Listed are 17 point defects in crystals that contain silicon together with their maximum shift of a host atom and outward shift of the neighbours. The values were calculated in LAMMPS 22 Jul 2025 with Tersoff.

```
crystal,crystal structure,defect,max. shift of a host atom (Å),mean outward shift of neighbours (Å)
Si3Ge7,R3m,"Ge vacancy (site 1 of 7), cell of 29 atoms",2.518,-0.63
Si3C,P3m1,"C-on-Si antisite (site 3 of 9), cell of 36 atoms",0.511,-0.35
SiO2,Ima2,"O vacancy (site 2 of 3), cell of 35 atoms",0.432,-0.32
SiGe3,P2_1/m,"Ge vacancy (site 1 of 3), +2% biaxial strain in the (001) plane, cell of 31 atoms",0.901,-0.24
SiGe,Pm,"Si-on-Ge antisite (site 1 of 4), cell of 32 atoms",0.036,-0.03
Si9Ge,R3m,"Ge-on-Si antisite (site 2 of 9), cell of 30 atoms",0.037,0.03
SiGe7,Pmn2_1,"Ge vacancy (site 6 of 7), cell of 31 atoms",0.109,0.08
Si7Ge9,Pm,"Ge vacancy (site 8 of 9), cell of 31 atoms",0.145,0.09
SiGe11,Cm,"Ge vacancy (site 7 of 11), cell of 23 atoms",0.116,0.09
Si3Ge,Cm,"Si vacancy (site 2 of 9), cell of 23 atoms",0.167,0.14
Si5Ge7,Pm,"Ge vacancy (site 5 of 7), cell of 23 atoms",0.264,0.14
Si5Ge3,Amm2,"Si vacancy (site 2 of 4), cell of 31 atoms",0.210,0.15
Si9Ge5,R3m,"Si vacancy (site 5 of 9), cell of 41 atoms",0.266,0.17
Si2Ge,P3m1,"Si vacancy (site 6 of 8), cell of 47 atoms",0.838,0.18
Si13Ge,Cm,"Si vacancy (site 13 of 13), cell of 27 atoms",0.220,0.19
Si7C,P-4m2,"Si-on-C antisite, cell of 32 atoms",0.289,0.29
SiC,P3m1,"C vacancy (site 2 of 3), cell of 23 atoms",0.387,0.39
```

The values of the maximum shift of a host atom and of the outward shift of the neighbours appear largely unrelated in the present selection. With 0.39 Å, the C vacancy in SiC shows the largest outward shift of the neighbours of the set, while the Ge vacancy in Si3Ge7, with -0.63 Å, shows the smallest.